# Calculated lattice parameter a and density of states near the Fermi level in crystals of space group P4/nmm

This table covers 6 crystals of space group P4/nmm. For each crystal it gives lattice parameter a and density of states near the Fermi level, as calculated with BEEF-vdW in VASP.

```json
[
  {"crystal": "NiPdGe", "a (Å)": 3.656, "DOS within 0.2 eV of the Fermi level (states/eV per atom)": 0.19},
  {"crystal": "NiPtGe", "a (Å)": 3.684, "DOS within 0.2 eV of the Fermi level (states/eV per atom)": 0.19},
  {"crystal": "TaVGe", "a (Å)": 3.610, "DOS within 0.2 eV of the Fermi level (states/eV per atom)": 0.62},
  {"crystal": "TaWGe", "a (Å)": 3.778, "DOS within 0.2 eV of the Fermi level (states/eV per atom)": 0.69},
  {"crystal": "LaMnGe", "a (Å)": 4.133, "DOS within 0.2 eV of the Fermi level (states/eV per atom)": 0.86},
  {"crystal": "TiTa", "a (Å)": 3.313, "DOS within 0.2 eV of the Fermi level (states/eV per atom)": 1.92}
]
```

Of the crystals in the table, LaMnGe has the largest lattice parameter a, at 4.133 Å. The smallest lattice parameter a belongs to TiTa, at 3.313 Å. In this table the density of states near the Fermi level and the lattice parameter a show no clear relation. Split the table by whether the crystals contain tantalum. The 3 that do have a mean lattice parameter a of 3.567 Å. The others have a mean of 3.824 Å.